For 12 crystals that contain copper, we calculated the formation energy and density of states near the Fermi level with rev-vdW-DF2, running VASP. Here is what came out. The mean atomic mass in the table follows from the formula alone, so no calculation was needed for it.

| crystal | structure | formation energy (eV/atom) | mean atomic mass (u) | DOS within 0.2 eV of the Fermi level (states/eV per atom) |
|---|---|---|---|---|
| CuAu7 | Fm-3m | 0.00 | 180 | 0.315 |
| GaCuTeSe | I4mm | -0.13 | 85 | 0.454 |
| CuGeSeS | Pmn2_1 | -0.25 | 62 | 0.443 |
| Cu2AsCl | P4mm | -0.10 | 59 | 0.323 |
| Cu3PbO4 | Cm | -0.71 | 58 | 0.338 |
| Sc2GaCu | P4/mmm | -0.47 | 56 | 0.922 |
| CuGeO2 | Cmc2_1 | -0.93 | 42 | 0.306 |
| ZnCuO2 | P4mm | -0.86 | 40 | 0.232 |
| CuO | wurtzite | -0.57 | 40 | 1.159 |
| CuO | P4/nmm | -0.55 | 40 | 0.491 |
| MgCu3O4 | P4mm | -1.05 | 35 | 0.348 |
| Mg2CuGeO4 | Cm | -1.87 | 31 | 0.322 |

The density of states near the Fermi level is highest for CuO (wurtzite) and lowest for ZnCuO2, with values of 1.159 states/eV per atom and 0.232 states/eV per atom. Put side by side, the formation energy and density of states near the Fermi level values show no clear pattern.